Crystals that contain lanthanum: Poisson's ratio and density

Here we look at 11 crystals that contain lanthanum. Their Poisson's ratio and density were calculated with SevenNet-l3i5, using SevenNet 0.13.0, and are given in the table. Keep in mind that these calculations cannot show whether every one of these crystals can be made. Some are only known on paper.

| crystal | Poisson's ratio | density (g/cm³) |
|---|---|---|
| LaAuPb (P6_3mc) | 0.3711 | 10.814 |
| La3ZrO (Pm-3m) | 0.3703 | 6.623 |
| LaZnSbO (P4/nmm) | 0.3683 | 6.511 |
| NaLaRu2O6 (P4/mmm) | 0.3766 | 6.146 |
| LaAgO2 (R-3m) | 0.3846 | 5.841 |
| La2O3 (P-4m2) | 0.3339 | 5.755 |
| La2SeSO2 (Cmc2_1) | 0.3174 | 5.732 |
| LaYBe2O5 (Cc) | 0.2862 | 5.429 |
| NaLaSi2O6 (P4/mmm) | 0.2728 | 5.309 |
| LaYMn2O6 (P-3m1) | 0.3267 | 5.221 |
| LaTiAl2O6 (P-3m1) | 0.3446 | 4.829 |

Crystals with a higher Poisson's ratio mostly also have a higher density. LaAgO2 and La3ZrO depart from this pattern. The Poisson's ratio is higher for LaAgO2 (0.3846) than for La3ZrO (0.3703), yet the density of LaAgO2, at 5.841 g/cm³, is lower than the 6.623 g/cm³ found for La3ZrO. The Poisson's ratio is almost the same for LaAuPb (0.3711) and La3ZrO (0.3703), while the density differs clearly: 10.814 g/cm³ against 6.623 g/cm³. Looking at the Poisson's ratio, the two ends are LaAgO2 (0.3846) and NaLaSi2O6 (0.2728).